The table below lists defect formation energy and gap between filled and empty levels for 7 point defects in crystals that contain tungsten, calculated with rev-vdW-DF2 in Quantum ESPRESSO 7.5.

```
crystal     crystal structure                                             defect  defect formation energy (eV)  gap between filled and empty levels (eV)
W4Te7Se                    Pm  Se-on-Te antisite (site 4 of 7), cell of 24 atoms                        -0.743                                     0.736
WMoTe3Se                 P3m1  Se-on-Te antisite (site 2 of 3), cell of 24 atoms                        -0.650                                     0.509
WMoSeS3                   R3m                       Se vacancy, cell of 23 atoms                         2.656                                     0.475
WTeSe                    P3m1  Te-on-Se antisite (site 3 of 4), cell of 36 atoms                         0.747                                     0.414
WMoSe3S                  P3m1         Se vacancy (site 1 of 3), cell of 23 atoms                         2.875                                     0.281
W3MoSe4S4                Pmm2   Se-on-W antisite (site 3 of 3), cell of 24 atoms                         5.193                                     0.000
W3MoTe4Se4               P3m1         Te vacancy (site 4 of 4), cell of 35 atoms                         2.363                                     0.000
```

Among these crystals the defect formation energy is highest for the Se-on-W antisite in W3MoSe4S4 (5.193 eV) and lowest for the Se-on-Te antisite in W4Te7Se (-0.743 eV). A higher defect formation energy mostly goes together with a smaller gap between filled and empty levels in this table. Compared with the Te vacancy in W3MoTe4Se4, the Se vacancy in WMoSe3S has a higher defect formation energy, 2.875 eV against 2.363 eV. Its gap between filled and empty levels, however, is larger: 0.281 eV against 0.000 eV. Of the crystals listed, 3 contain sulfur. Their mean defect formation energy is 3.575 eV, while that of the others is 0.429 eV.

The defects are neutral, and their energies refer to atoms exchanged with the pure elements.